For 16 ruthenium vacancies I calculated the outward shift of the neighbours and defect formation energy with PET-OMat-S, using UPET, and the following table sets out the results.

| crystal | crystal structure | defect | mean outward shift of neighbours (Å) | defect formation energy (eV) |
|---|---|---|---|---|
| CuAgRu | I4mm | Ru vacancy, cell of 26 atoms | −0.03 | −0.312 |
| RuSi | P2_13 | Ru vacancy, cell of 31 atoms | −0.07 | 0.198 |
| AlRu3 | Fm-3m | Ru vacancy (next to 8 Ru), cell of 31 atoms | 0.01 | 0.673 |
| RuSb2 | Pnnm | Ru vacancy, cell of 23 atoms | −0.07 | 1.175 |
| BaRuO3 | P6_3/mmc | Ru vacancy, cell of 39 atoms | 0.17 | 1.184 |
| ZrNiRuSi2 | I-4m2 | Ru vacancy, cell of 24 atoms | −0.24 | 1.199 |
| ThRu2Ge2 | I4/mmm | Ru vacancy, cell of 24 atoms | −0.25 | 1.239 |
| Ru5Si3 | Pbam | Ru vacancy (next to 8 Ru and 6 Si), cell of 31 atoms | 0.00 | 1.332 |
| Pt3Ru5 | Pmm2 | Ru vacancy (site 1 of 5), cell of 31 atoms | −0.02 | 1.762 |
| Ta6NbCu2Ru5 | Pm | Ru vacancy (site 1 of 5), cell of 27 atoms | −0.03 | 2.318 |
| TiNbRu2O8 | Cmm2 | Ru vacancy (site 2 of 2), cell of 23 atoms | 0.11 | 2.390 |
| RuMo | WC type | Ru vacancy, +1.2% biaxial strain in the (0001) plane, cell of 35 atoms | 0.00 | 2.726 |
| Ru | hcp | Ru vacancy, cell of 35 atoms | −0.01 | 2.780 |
| Al2Ru | I4/mmm | Ru vacancy, cell of 26 atoms | −0.03 | 3.001 |
| RuReB4 | P-6m2 | Ru vacancy, cell of 23 atoms | −0.04 | 3.843 |
| Ba3CaRu2O9 | P6_3/mmc | Ru vacancy, cell of 29 atoms | 0.09 | 7.277 |

A plot of outward shift of the neighbours against defect formation energy for these crystals would show no clear trend. With 1.184 eV and 1.199 eV, the Ru vacancy in BaRuO3 and the Ru vacancy in ZrNiRuSi2 are almost equal in defect formation energy. Their outward shift of the neighbours, however, is 0.17 Å and −0.24 Å.

If I average the defect formation energy over the 3 crystals that contain oxygen, I get 3.617 eV. For the rest the mean is 1.687 eV. I find the highest defect formation energy for the Ru vacancy in Ba3CaRu2O9, at 7.277 eV, and the lowest for the Ru vacancy in CuAgRu, at −0.312 eV.